## A data brief on crystals that contain phosphorus: mean nearest-neighbour distance, maximum zone-centre phonon frequency without LO shift and density

The table below gives the mean nearest-neighbour distance, maximum zone-centre phonon frequency without LO shift and density of 10 crystals that contain phosphorus, calculated with PBE in VASP.

| crystal | structure | mean nearest-neighbour distance (Å) | max. phonon at Γ, no LO shift (cm⁻¹) | density (g/cm³) |
|---|---|---|---|---|
| Al2BP2N | P3m1 | 1.96 | 859 | 2.706 |
| InB3P4 | P-43m | 2.11 | 636 | 3.757 |
| InBP2 | P-4m2 | 2.19 | 628 | 4.309 |
| TaNbP4 | Cm | 2.47 | 429 | 6.857 |
| YAg2P2 | I4/mmm | 2.63 | 291 | 6.493 |
| BaPd2P2 | P4/mmm | 2.64 | 329 | 6.503 |
| SnP | I4mm | 2.64 | 230 | 5.468 |
| In4Sb3P | P-43m | 2.73 | 258 | 5.260 |
| Na6BiP | P-6m2 | 2.97 | 210 | 2.843 |
| In6Sb5P | P-3m1 | 2.99 | 147 | 6.639 |

As a rule, the mean nearest-neighbour distance is smaller where the maximum zone-centre phonon frequency without LO shift is higher, though the trend is not strict. One exception is BaPd2P2. Its maximum zone-centre phonon frequency without LO shift of 329 cm⁻¹ is higher than the 291 cm⁻¹ of YAg2P2, but its mean nearest-neighbour distance, 2.64 Å, is larger than that of YAg2P2, 2.63 Å.